The values in the table were obtained from rigid-ion Morse calculations in LAMMPS and cover the minimum optical phonon frequency, Young's modulus, transverse speed of sound and lattice parameter a of 9 crystals of space group Cmmm.

```
crystal     min. optical phonon at Γ (cm⁻¹)  Young's modulus (GPa)  transverse speed of sound (km/s)  a (Å)
GeSnO4                                166.4                  346.2                               4.5   6.39
Sr3ZrTi2O9                             96.5                  244.6                               4.4   5.62
Ba3Zr2SnO9                             93.0                  250.4                               3.9   5.90
BaSr2Ti3O9                             94.4                  233.4                               4.1   5.59
ZrGeO4                                137.5                  348.6                               4.9   6.44
Ti2Sn3O10                              88.7                  310.6                               4.5   6.60
SiGeSn2O8                              54.1                  333.9                               4.6   6.29
Ba2CaSn3O9                            -45.6                  225.9                               3.7   5.79
Ba2SrZr3O9                             72.2                  258.7                               4.2   5.92
```

- In this set, the Young's modulus was highest for ZrGeO4, with 348.6 GPa, and lowest for Ba2CaSn3O9, with 225.9 GPa.
- Crystals with a higher transverse speed of sound mostly had a higher Young's modulus as well.
- Comparing Sr3ZrTi2O9 with Ba3Zr2SnO9 went against the tendency: the transverse speed of sound of Sr3ZrTi2O9 was higher (4.4 km/s against 3.9 km/s), yet its Young's modulus was lower (244.6 GPa against 250.4 GPa).
- Averaged over the 3 crystals that contain germanium, the Young's modulus was 342.9 GPa. For the other crystals, the mean was 253.9 GPa.

Negative entries in the phonon table stood for imaginary frequencies, and where they appeared, the structure was judged not to be stable in this form.